Calculated change in volume per atom, substitution energy and distance to the site's neighbours for point defects in crystals that contain titanium

The change in volume per atom, substitution energy and distance to the site's neighbours of 18 point defects in crystals that contain titanium were calculated with PET-OMAD-S, using UPET, and are collected in the table.

| crystal | crystal structure | defect | change in volume (%) | substitution energy (eV) | mean distance to neighbours (Å) |
|---|---|---|---|---|---|
| HfTiSi2 | P2_1/m | Sb-doped, cell of 32 atoms | 2.13 | 2.0 | 2.7438 |
| Ti3Al5 | Pmmm | Pb-doped, cell of 32 atoms | 1.58 | 1.1 | 2.9033 |
| TiSi | Cmmm | Zr-doped, cell of 32 atoms | 1.53 | 0.2 | 2.7989 |
| Ti2CuS4 | spinel | Al-doped, cell of 28 atoms | 1.11 | −0.7 | 2.2454 |
| Ti4Al2CN | P-3m1 | Sn-doped, cell of 32 atoms | 0.83 | −0.2 | 2.9416 |
| Ti4Mo4C5 | Cm | Mg-doped, cell of 26 atoms | 0.80 | 1.9 | 2.2576 |
| HfTi3Si8 | Amm2 | Ga-doped, cell of 36 atoms | 0.46 | 0.2 | 2.5473 |
| Ti | hcp | Hf-doped, +1.6% biaxial strain in the (0001) plane, cell of 36 atoms | 0.44 | 0.1 | 2.9306 |
| TiTaSi2 | P-6m2 | Al-doped, cell of 36 atoms | 0.42 | 0.5 | 2.7941 |
| Ti4MoN5 | C2/m | C-doped, cell of 30 atoms | 0.37 | 1.0 | 2.0506 |
| Ti3Co3SiGe2 | P-6 | Al-doped, cell of 27 atoms | 0.23 | 0.6 | 2.4891 |
| TiNbN2 | Pmm2 | Ta-doped, cell of 32 atoms | 0.01 | 0.0 | 2.1748 |
| Ti4CN | Cmmm | Mo-doped, cell of 24 atoms | −0.19 | 0.6 | 2.0916 |
| ZrTi3Si4 | Pm | Hf-doped, cell of 32 atoms | −0.25 | 0.2 | 2.6877 |
| TiTaAl6 | P4/mmm | V-doped, +1% biaxial strain in the (001) plane, cell of 32 atoms | −0.56 | 0.7 | 2.8019 |
| TiTaSi4 | Amm2 | W-doped, cell of 30 atoms | −0.59 | 1.1 | 2.6730 |
| ZrHfTiN3 | P3m1 | Nb-doped, cell of 24 atoms | −0.73 | 1.4 | 2.2290 |
| ZrTi2N3 | Immm | Nb-doped, cell of 30 atoms | −0.88 | 1.2 | 2.1862 |

In this set, substitution energy and distance to the site's neighbours do not appear to be related in any clear way. The 3 crystals that contain hafnium have a mean substitution energy of 1.2 eV, the others one of 0.6 eV. Defect energies are for neutral defects, with atoms exchanged against the pure elements.